**Volume per atom, net spin moment per atom and band gap of crystals that contain strontium**

Calculated values of volume per atom, net spin moment per atom and band gap for 7 crystals that contain strontium follow. Method: r2SCAN. Program: VASP.

| crystal | structure | volume per atom (Å³) | net moment per atom (μB) | band gap (eV) |
|---|---|---|---|---|
| SrMn7O12 | Im-3 | 10.141 | 1.4 | 0.00 |
| Sr3Ru2O7 | I4/mmm | 13.184 | 0.3 | 0.00 |
| Sr2ZrRuO6 | P4/mmm | 13.302 | 0.2 | 0.00 |
| Sr2MnWO6 | Fm-3m | 13.041 | 0.5 | 0.40 |
| Sr2NiSeO6 | I4/m | 11.505 | 0.2 | 1.06 |
| Sr2NiTeO6 | I4/m | 12.372 | 0.2 | 1.75 |
| K2SrNiN6O12 | Fm-3 | 12.885 | 0.1 | 1.87 |

The net spin moment per atom mostly falls as the band gap rises, being smaller in crystals whose band gap is larger. Sr2MnWO6 and Sr2ZrRuO6 run against the tendency. Sr2MnWO6 has the larger band gap, 0.40 eV against 0.00 eV, yet the larger net spin moment per atom, 0.5 μB against 0.2 μB. Of the crystals, 3 contain nickel. Their mean band gap is 1.56 eV, against 0.10 eV for the rest.